Minimum direct gap and surface energy of films that contain zinc

This entry records minimum direct gap and surface energy for 13 films that contain zinc. None of the values are measured: each comes from a PBE calculation in Quantum ESPRESSO 7.5.

| crystal | crystal structure | film | minimum direct gap (eV) | surface energy (J/m²) |
|---|---|---|---|---|
| ZnHg4Se5(11-20) | R3m | 4.4 Å | 1.26 | 0.092 |
| HgZnTe2(11-20) | P3m1 | 6.8 Å | 1.43 | 0.119 |
| MgZn4Te4Se(100) | Imm2 | 4.4 Å | 1.89 | 0.201 |
| Zn4CdTeS4(11-20) | R3m | 8.0 Å | 1.70 | 0.228 |
| Zn3Te2S(100) | I-4m2 | 6.3 Å | 1.38 | 0.272 |
| ZnCdSeS(11-20) | P3m1 | 6.2 Å | 2.02 | 0.305 |
| CdZnS2(11-20) | R3m | 8.0 Å | 1.95 | 0.313 |
| Zn3Se2S(11-20) | P3m1 | 6.0 Å | 2.06 | 0.357 |
| MgZn3SeS3(11-20) | R3m | 5.9 Å | 2.56 | 0.413 |
| ZnO(110) | zinc blende | 6.5 Å | 1.37 | 0.855 |
| ZnSiN2(11-20) | R3m | 9.3 Å | 1.16 | 0.926 |
| ZnBeO2(110) | I-42d | 6.1 Å | 2.91 | 1.019 |
| Mg3ZnO4(11-20) | R-3m | 7.6 Å | 1.31 | 1.928 |

No obvious pattern links the minimum direct gap of these crystals to their surface energy. Of the crystals listed, ZnBeO2(110) has the largest minimum direct gap, at 2.91 eV, whilst ZnSiN2(11-20) has the smallest, at 1.16 eV.